### Crystals of four elements: effective hole mass and formation energy

We ran PBE in SIESTA on 15 crystals of four elements. What came out is the effective hole mass and formation energy you see in the table.

```
crystal,hole mass (mₑ),formation energy (eV/atom)
Al3SbAsP (P3m1),0.24,-0.3853
BaIn2SbP (P6_3mc),0.25,-0.5550
Sc4AlGaN6 (Pmmm),0.40,-1.6244
Sc3AlInN5 (R3m),0.60,-1.4650
MgZn4CdO6 (P3m1),0.62,-1.5674
ZrSnPb2O6 (Pmm2),0.70,-2.0173
ZrSn2Pb3O9 (Cmm2),0.83,-1.7227
Ta2GeSnO8 (I-4),0.93,-2.1800
BaCaZr2O6 (Fm-3m),1.26,-3.2941
SiGeSn2O8 (Pmmm),1.57,-1.6086
Ba3HfSn2O9 (P4/mmm),1.61,-2.6008
Si2GeSn3Se12 (P1),1.65,-0.2524
Sc2TaNbO8 (Cmmm),2.09,-3.1572
Na2MoSnO6 (R-3),3.46,-1.7953
K4Si9Sn3P12 (Pm),3.76,-0.2484
```

The formation energy runs from -3.2941 eV/atom for BaCaZr2O6 up to -0.2484 eV/atom for K4Si9Sn3P12. Compare the effective hole mass with the formation energy. There's no clear pattern in this table. Split the table. The 3 crystals that contain phosphorus have a mean formation energy of -0.3962 eV/atom. The others have -1.9404 eV/atom. Calculations like these do not show if all these crystals can be made. Some of them exist only on paper.